## Calculated change in volume per atom, maximum gap near the Fermi level and distance to the site's neighbours of point defects in crystals that contain sulfur

The following table reports calculated change in volume per atom, maximum gap near the Fermi level and distance to the site's neighbours for 7 point defects in crystals that contain sulfur, obtained with PBE in the unnamed code.

| crystal | crystal structure | defect | change in volume (%) | max. gap near the Fermi level (eV) | mean distance to neighbours (Å) |
|---|---|---|---|---|---|
| MgCd4Te4S | Cm | As-doped, cell of 50 atoms | −0.946 | 0.74 | 2.6116 |
| Pb4SeS3 | Cmmm | 12.5% Al, +1.5% biaxial strain in the (001) plane | −0.907 | 0.65 | 2.8070 |
| La4MgS6O | P6_3mc | Cu-doped, cell of 48 atoms | −0.296 | 2.54 | 2.7340 |
| AuPS4 | I-4 | Si-doped, cell of 24 atoms | 0.680 | 1.21 | 2.1678 |
| MnS | R-3m | Br-doped, cell of 28 atoms | 1.101 | 0.92 | 2.8314 |
| ZnCdSeS | P3m1 | Al-doped, cell of 36 atoms | 1.240 | 0.56 | 2.3855 |
| Al2S3 | Cc | Cl-doped, cell of 30 atoms | 1.711 | 1.55 | 2.4436 |

The maximum gap near the Fermi level ranges from 0.56 eV for Al-doped ZnCdSeS to 2.54 eV for Cu-doped La4MgS6O. Across the crystals listed, the maximum gap near the Fermi level gives no reliable indication of the change in volume per atom.